# Crystals of space group C2: volume per atom and density

For 14 crystals of space group C2, the table gives the volume per atom and density as calculated with PET-MAD-S 1.6 in UPET 0.3.1. The column of mean atomic mass is derived from the formula and is not a result of the calculations.

| crystal | volume per atom (Å³) | mean atomic mass (u) | density (g/cm³) |
|---|---|---|---|
| Si3Ge5Pb2 | 24.98 | 86.2 | 5.73 |
| Au9HgSn2 | 18.95 | 184.2 | 16.14 |
| Na2AlInSi4O12 | 10.81 | 24.6 | 3.78 |
| Si3Ge3N8 | 10.34 | 29.6 | 4.75 |
| Mg10GaTl | 22.09 | 43.1 | 3.24 |
| AlIn4Sb2As3 | 29.69 | 95.5 | 5.34 |
| Au4N3F3 | 14.66 | 88.7 | 10.05 |
| SiGeO4 | 15.42 | 27.5 | 2.96 |
| ZrTiSi2Ge2 | 16.26 | 56.8 | 5.80 |
| Zn4SiSn3P8 | 21.70 | 55.8 | 4.27 |
| CO2 | 9.07 | 14.7 | 2.68 |
| Au4Br3N3 | 20.44 | 107.0 | 8.69 |
| TiMoSi3Ge | 13.92 | 50.1 | 5.98 |
| AgAuPb3 | 26.63 | 185.3 | 11.55 |

The volume per atom ranges from 9.07 Å³ for CO2 to 29.69 Å³ for AlIn4Sb2As3. The mean atomic mass and the volume per atom tend to rise together. Compare Au4N3F3 with Mg10GaTl: the mean atomic mass is 88.7 u and 43.1 u, so Au4N3F3 has the higher mean atomic mass. The volume per atom of Au4N3F3 (14.66 Å³) is nevertheless smaller than that of Mg10GaTl (22.09 Å³). Of the crystals in the table, 3 contain oxygen. Their mean volume per atom is 11.77 Å³, against 19.97 Å³ for the remaining ones.